Calculations with PBEsol+D3 in GPAW 26.7.0 supply the volume per atom and density of the 9 crystals that contain zinc shown below. Unlike the other columns, the mean atomic mass requires no calculation, being fixed by the formula.

| crystal | structure | volume per atom (Å³) | density (g/cm³) | mean atomic mass (u) |
|---|---|---|---|---|
| ZnBePb2As4 | I-42m | 23.977 | 6.8 | 98.56 |
| ZnCdSe2 | P-4m2 | 24.283 | 5.7 | 83.93 |
| ZnAlGaSe4 | I-4 | 22.845 | 5.0 | 68.28 |
| ZnIn4CdS8 | F-43m | 21.377 | 5.0 | 63.82 |
| ZnAlAsSe | R3m | 22.061 | 4.6 | 61.56 |
| ZnIn2S4 | spinel | 20.578 | 4.9 | 60.47 |
| Mg3ZnSe2S2 | Cmm2 | 22.767 | 3.3 | 45.04 |
| ZnO | rock salt | 9.550 | 7.1 | 40.69 |
| ZnF2 | rutile | 11.383 | 5.0 | 34.46 |

In general, a higher mean atomic mass is accompanied by a larger volume per atom, though the relation is not strict. Compare ZnIn4CdS8 and Mg3ZnSe2S2: the mean atomic mass is higher for ZnIn4CdS8 (63.82 u against 45.04 u), whereas the volume per atom of ZnIn4CdS8 is smaller (21.377 Å³ against 22.767 Å³). This does not follow the tendency. At the upper end of the range in volume per atom stands ZnCdSe2, with 24.283 Å³. At the lower end stands ZnO, with 9.550 Å³.